Using RPBE as implemented in SIESTA, we obtain the Fermi velocity and density of states near the Fermi level of 10 crystals of two elements, shown in the table. The calculations start from structures relaxed with PBEsol. We take the mean atomic mass from the formula, so it does not depend on the calculations.

<table>
<tr><th>crystal</th><th>mean Fermi velocity (×10⁵ m/s)</th><th>mean atomic mass (u)</th><th>DOS within 0.2 eV of the Fermi level (states/eV per atom)</th></tr>
<tr><td>WC (Cmcm)</td><td>7.2</td><td>98</td><td>0.4</td></tr>
<tr><td>CrN (rock salt)</td><td>2.3</td><td>33</td><td>1.1</td></tr>
<tr><td>NiSi2 (P-3m1)</td><td>9.7</td><td>38</td><td>0.3</td></tr>
<tr><td>WN (wurtzite)</td><td>4.0</td><td>99</td><td>0.7</td></tr>
<tr><td>In2Ni (P-3m1)</td><td>6.2</td><td>96</td><td>0.6</td></tr>
<tr><td>ZrNi (CsCl type)</td><td>4.4</td><td>75</td><td>1.1</td></tr>
<tr><td>FeNi (WC type)</td><td>3.6</td><td>57</td><td>0.8</td></tr>
<tr><td>CaCd (CsCl type)</td><td>7.3</td><td>76</td><td>0.6</td></tr>
<tr><td>NbMo2 (Fmmm)</td><td>8.1</td><td>95</td><td>0.5</td></tr>
<tr><td>NiRu (P4/mmm)</td><td>3.9</td><td>80</td><td>1.3</td></tr>
</table>

With 9.7 ×10⁵ m/s, NiSi2 tops the table in Fermi velocity, and CrN comes last with 2.3 ×10⁵ m/s. The Fermi velocity and the density of states near the Fermi level run in opposite directions, with a higher Fermi velocity generally going with a lower density of states near the Fermi level. ZrNi departs from this trend: its Fermi velocity is higher than that of FeNi (4.4 ×10⁵ m/s against 3.6 ×10⁵ m/s), yet its density of states near the Fermi level is higher (1.1 states/eV per atom against 0.8 states/eV per atom).